For 11 films that contain vanadium the calculated maximum atomic spin moment, surface energy and work function are given below. The calculations used PBE and were run in VASP.

| crystal | crystal structure | film | max. spin moment of an atom (μB) | surface energy (J/m²) | work function (eV) |
|---|---|---|---|---|---|
| VSi2(0001) | P6_422 | 8.5 Å | 1.1 | 2.109 | 4.13 |
| TiVSi4(001) | P2/c | 6.1 Å | 1.1 | 2.302 | 4.27 |
| VAl3(100) | I4/mmm | 5.7 Å | 0.8 | 1.902 | 4.41 |
| CsVAs2Te7(100) | C2 | 10.6 Å | 1.3 | 0.165 | 4.43 |
| VNi2(010) | Immm | 5.3 Å | 0.8 | 2.831 | 4.49 |
| VO2(100) | C2/m | 17.2 Å | 1.4 | 0.740 | 4.62 |
| TaVO4(010) | Cmmm | 6.7 Å | 1.8 | 0.393 | 4.63 |
| VAu4(110) | I4/m | 13.8 Å | 2.1 | 1.036 | 4.88 |
| HfVO4(110) | I4_1md | 9.5 Å | 1.5 | 0.676 | 4.97 |
| VPt3(111) | Cu3Au type | 11.3 Å | 1.4 | 1.674 | 5.21 |
| TiVO4(100) | P-42_1m | 6.9 Å | 1.5 | 0.572 | 5.45 |

The largest work function in the table belongs to TiVO4(100) (5.45 eV), the smallest to VSi2(0001) (4.13 eV). In most pairs of crystals, the one with the larger maximum atomic spin moment also has the larger work function. The tendency does not hold for TaVO4(010) and VPt3(111). Although TaVO4(010) has the larger maximum atomic spin moment, 1.8 μB compared with 1.4 μB, its work function of 4.63 eV is smaller than the 5.21 eV of VPt3(111).